### A survey of mean nearest-neighbour distance, maximum zone-centre phonon frequency without LO shift and formation energy in crystals that contain gallium

Listed below are 8 crystals that contain gallium together with their mean nearest-neighbour distance, maximum zone-centre phonon frequency without LO shift and formation energy, as calculated with SevenNet-0+D3(BJ) in SevenNet.

```
crystal      structure  mean nearest-neighbour distance (Å)  max. phonon at Γ, no LO shift (cm⁻¹)  formation energy (eV/atom)
Li2AlGaO4       C222_1                               1.8224                                   789                       -2.46
GdAl2GaO6           Cm                               1.8609                                   791                       -2.74
ScAl2GaN4        P-42m                               1.9383                                   718                       -1.30
Ga7InS8           P3m1                               2.3657                                   336                       -0.70
GaInSeS2        Cmc2_1                               2.3677                                   343                       -0.68
Ga8Te3Se3S2         Cm                               2.4531                                   282                       -0.50
GaSe               R3m                               2.4594                                   285                       -0.58
GaInTe2            R3m                               2.6977                                   223                       -0.28
```

Of the crystals in the table, GaInTe2 has the highest formation energy, at -0.28 eV/atom, and GdAl2GaO6 the lowest, at -2.74 eV/atom. On the whole, the maximum zone-centre phonon frequency without LO shift is lower in crystals whose formation energy is higher, although not in every case. The tendency breaks down for GaInSeS2 and Ga7InS8: GaInSeS2 has the higher formation energy of the two (-0.68 eV/atom against -0.70 eV/atom), yet its maximum zone-centre phonon frequency without LO shift (343 cm⁻¹) is higher than that of Ga7InS8 (336 cm⁻¹). A useful split is between the 3 crystals that contain aluminium and the others. The mean formation energy is -2.17 eV/atom for the former and -0.55 eV/atom for the latter.